### Calculated mean nearest-neighbour distance and elastic constant C33 of crystals of space group R-3

Using MACE with MACE-MPA-0, we computed the mean nearest-neighbour distance and elastic constant C33 of 10 crystals of space group R-3, and the table reports the results.

```
crystal    mean nearest-neighbour distance (Å)  C33 (GPa)
ZnGeCl6                                 2.3685      59.86
Ba2LaRuO6                               2.1900     162.83
La2FeBiO6                               2.1507     125.51
Ca2LaRuO6                               2.1014     164.33
Zr8O13                                  2.0944     191.21
ScAlBi2O6                               2.0577     197.01
Sc2AlBiO6                               2.0207     209.80
YAlO3                                   1.9861     286.63
La2ZnSiO6                               1.9692     310.12
Li2ReMoO6                               1.9443     168.86
```

Of all entries, ZnGeCl6 shows the largest mean nearest-neighbour distance and Li2ReMoO6 the smallest, at 2.3685 Å and 1.9443 Å respectively. As a rule, though not without exceptions, the crystals with the larger mean nearest-neighbour distances show the lower elastic constants C33. An example that departs from the trend is Sc2AlBiO6. Its mean nearest-neighbour distance of 2.0207 Å lies above the 1.9443 Å of Li2ReMoO6, yet its elastic constant C33 is higher: 209.80 GPa against 168.86 GPa.